Using PBE+D3(BJ) as implemented in the unnamed code, the bulk modulus, band gap and Young's modulus were calculated for 6 crystals of space group P3m1 that contain iodine. The results are shown below.

\begin{tabular}{lrrr}
\hline
crystal & bulk modulus (GPa) & band gap (eV) & Young's modulus (GPa) \\
\hline
CdPbI4 & 15.5 & 1.915 & 19 \\
NaInI4 & 21.6 & 0.000 & 9 \\
MgCdPI & 26.6 & 0.457 & 19 \\
AgSbI4 & 29.9 & 0.000 & 8 \\
Zr3HfP4I4 & 32.6 & 1.436 & 58 \\
ZrHf3P4I4 & 32.9 & 1.460 & 59 \\
\hline
\end{tabular}

On the whole, a higher Young's modulus goes with a larger band gap in this table. A case that runs against it is Zr3HfP4I4, whose Young's modulus of 58 GPa exceeds the 19 GPa of CdPbI4, while its band gap of 1.436 eV is smaller than the value for CdPbI4, 1.915 eV.

Band gaps calculated with PBE+D3(BJ) are usually smaller than measured ones.